### Calculated band gaps of crystals that contain sulfur

Calculations with LDA (VWN), performed in FLEUR MaX-R8.1, provide the band gaps of the 8 crystals that contain sulfur gathered in the following table. All calculations start from crystal structures that were first relaxed with PBEsol. Note that the mean atomic mass is determined by the composition, not by the calculations.

```
crystal             mean atomic mass (u)  band gap (eV)
ScS (rock salt)                     38.5          0.000
LiTiS2 (P-3m1)                      29.7          0.000
LaS (NiAs type)                     85.5          0.000
CrAgS2 (R3m)                        56.0          0.283
Cd2SeS (P-4m2)                      84.0          0.555
YAuSO (R3m)                         83.5          1.333
Ga2TeS2 (I4_1md)                    66.2          1.893
K2S (antifluorite)                  36.8          2.197
```

Knowing the band gap of a crystal in this set says little about its mean atomic mass.